This section reports calculated values of the bulk modulus, mean nearest-neighbour distance and minimum optical phonon frequency for 13 crystals that contain tin. All calculations were carried out in SevenNet 0.13.0 at the SevenNet-0 level.

| crystal | structure | bulk modulus (GPa) | mean nearest-neighbour distance (Å) | min. optical phonon at Γ (cm⁻¹) |
|---|---|---|---|---|
| HfSnPb2O6 | P4/m | 157.00 | 2.2056 | −73 |
| Sn4Te2SeS | C2/m | 39.04 | 3.0203 | −65 |
| LaLuSn6 | P4/mmm | 55.65 | 3.3088 | 12 |
| Nb2SnO6 | P-3m1 | 143.74 | 2.0875 | 14 |
| Cu3AuSn4 | P2/m | 81.26 | 2.6613 | 28 |
| Cu2AuSn3 | P6_3/mmc | 76.62 | 2.6621 | 31 |
| NaLaSn2O6 | Imm2 | 134.05 | 2.1427 | 40 |
| Sr3Ru2SnO9 | P4/mmm | 146.25 | 2.1637 | 49 |
| CuAg2Sn | Pmn2_1 | 86.92 | 2.8550 | 55 |
| InNi3Sn3 | Cm | 98.76 | 2.6108 | 65 |
| NiSnBi2O6 | R3 | 84.92 | 2.1309 | 77 |
| Si7Sn | P-4m2 | 77.62 | 2.3918 | 91 |
| Si3Ge2SnN8 | C2 | 204.29 | 1.7821 | 116 |

The bulk modulus and the mean nearest-neighbour distance show a broad tendency to run in opposite directions. Crystals with a higher bulk modulus mostly have a smaller mean nearest-neighbour distance. The trend does not hold for all pairs. The bulk modulus of HfSnPb2O6 is higher than that of NiSnBi2O6 (157.00 GPa against 84.92 GPa), but its mean nearest-neighbour distance is larger (2.2056 Å against 2.1309 Å).

The crystals Si3Ge2SnN8 and Sn4Te2SeS mark the two ends of the range in bulk modulus, with 204.29 GPa and 39.04 GPa, respectively. A comparison of group means shows that the 5 crystals that contain oxygen average 133.19 GPa in bulk modulus, and the others 90.02 GPa.

By convention, imaginary phonon frequencies appear in the table with a negative sign. A structure exhibiting one or more of them is not stable in its present form. Not all of these crystals need exist in practice. Calculations of this kind cannot show whether they can be made, and some exist only on paper.